The minimum direct gaps were calculated for 10 crystals of space group R3. The method is revPBE. The program is SIESTA. The geometries used here were relaxed with another method, PBEsol. The mean atomic mass is not a calculated result. It follows from the formula.

| crystal | minimum direct gap (eV) | mean atomic mass (u) |
|---|---|---|
| Zr3Si3N8 | 2.48 | 34 |
| TaNbH2O6 | 2.79 | 37 |
| Na2TaNbO6 | 2.58 | 42 |
| Hf3Si3N8 | 2.83 | 52 |
| Li2TaNbO6 | 3.50 | 38 |
| Al3BiO6 | 2.81 | 39 |
| ScAl3O6 | 5.35 | 22 |
| Si3Ge3N8 | 3.29 | 30 |
| YAl3O6 | 5.13 | 27 |
| Al3InO6 | 3.88 | 29 |

The minimum direct gap ranges from 2.48 eV for Zr3Si3N8 to 5.35 eV for ScAl3O6. Crystals with a higher mean atomic mass mostly have a smaller minimum direct gap. Hf3Si3N8 is an exception. Its mean atomic mass is higher than that of Zr3Si3N8 (52 u against 34 u). But its minimum direct gap is larger: 2.83 eV against 2.48 eV. The 4 crystals that contain aluminium have a mean minimum direct gap of 4.29 eV. The others have a mean of 2.91 eV.